### The formation energy and volume per atom of crystals that contain silicon

Here we look at 15 crystals that contain silicon. For each one, the table gives the formation energy and volume per atom as calculated with PET-OMat-S using UPET 0.3.1.

```
crystal                formation energy (eV/atom)  volume per atom (Å³)
AlInSi (half-Heusler)                       0.297                 22.81
TaSi (Cmmm)                                −0.212                 15.85
NiPtIr3Si5 (P4mm)                          −0.277                 13.29
V3PtSi4 (Pm)                               −0.325                 13.57
HfTa2Si2Ge4 (P2)                           −0.337                 16.31
Ni5Pt3Si2Ge2 (P3m1)                        −0.392                 13.43
Nb2MoSi5Ge (Cm)                            −0.401                 14.71
Ti3WSi8 (Cm)                               −0.414                 14.31
HfTiSi3Ge (C2)                             −0.452                 15.72
HfTi2NbSi4 (Pmmm)                          −0.455                 15.86
Ti3CoSi3Ge (Pm)                            −0.510                 14.50
NiRuSi2 (Pmc2_1)                           −0.544                 12.91
Ni4Pt3IrSi8 (Pm)                           −0.567                 13.73
YFe2Si2 (I4/mmm)                           −0.684                 14.90
ZrHfRu4Si4 (P4/mmm)                        −0.737                 15.62
```

Comparing volume per atom and formation energy in this table, no clear relation between the two appears. The 4 crystals that contain nickel have a mean volume per atom of 13.34 Å³. For the others, the mean is 15.83 Å³.